We calculated the basal-plane lattice thermal conductivity at 300 K and minimum optical phonon frequency of 12 crystals that contain potassium with PET-OMAD-S, using UPET 0.3.1, and the results are given below.

| crystal | basal-plane lattice thermal conductivity at 300 K (W/(m K)) | min. optical phonon at Γ (cm⁻¹) |
|---|---|---|
| KNbO3 (R3m) | 8.7 | 174 |
| KYS2 (R-3m) | 5.6 | 102 |
| KLaS2 (R-3m) | 2.0 | 91 |
| KBiS2 (R-3m) | 2.4 | 73 |
| KLiZnTe2 (I-4m2) | 1.3 | 70 |
| KLiTe (P4/nmm) | 2.2 | 67 |
| KInSe2 (I4/mcm) | 0.8 | 62 |
| KLiMgTe2 (I-4m2) | 1.1 | 60 |
| KLiCdTe2 (I-4m2) | 0.7 | 59 |
| K2PtC2 (P-3m1) | 2.0 | 51 |
| K4ZnP2 (R-3m) | 1.1 | 50 |
| K2PdC2 (P-3m1) | 1.7 | 49 |

Crystals with a higher basal-plane lattice thermal conductivity at 300 K mostly had a higher minimum optical phonon frequency as well. One exception was K2PdC2: its basal-plane lattice thermal conductivity at 300 K was higher than that of KInSe2 (1.7 W/(m K) against 0.8 W/(m K)), yet its minimum optical phonon frequency was lower (49 cm⁻¹ against 62 cm⁻¹). K2PtC2 and KLiZnTe2 likewise departed from the tendency. With 2.0 W/(m K), K2PtC2 had a higher basal-plane lattice thermal conductivity at 300 K than KLiZnTe2, which had 1.3 W/(m K), but the minimum optical phonon frequency of K2PtC2 (51 cm⁻¹) was lower than that of KLiZnTe2 (70 cm⁻¹). For basal-plane lattice thermal conductivity at 300 K, the extremes were KNbO3 at 8.7 W/(m K) and KLiCdTe2 at 0.7 W/(m K).